**Shear modulus and elastic constant C44 of crystals that contain silver**

The following table gives calculated shear modulus and elastic constant C44 for 6 crystals that contain silver. The calculations used AM05 and were carried out in VASP.

| crystal | shear modulus (GPa) | C44 (GPa) |
|---|---|---|
| Ca3Ag3AsP2 (P-62m) | 46.0 | 50.31 |
| AlAgTe2 (P3m1) | 17.4 | 12.28 |
| LiAgF2 (P3m1) | 12.6 | 6.04 |
| KAg2Sb (Heusler) | 9.7 | 10.09 |
| Cs2YAgCl6 (Fm-3m) | 7.7 | 8.93 |
| Cs2YAgI6 (Fm-3m) | 6.3 | 6.93 |

In most rows, a higher elastic constant C44 is paired with a higher shear modulus. Treat this as a tendency, not a rule. A counterexample: Cs2YAgCl6 (elastic constant C44 8.93 GPa, shear modulus 7.7 GPa) and LiAgF2 (elastic constant C44 6.04 GPa, shear modulus 12.6 GPa). The elastic constant C44 of Cs2YAgCl6 is higher, yet its shear modulus is lower. The highest shear modulus in the table belongs to Ca3Ag3AsP2, and the lowest shear modulus belongs to Cs2YAgI6.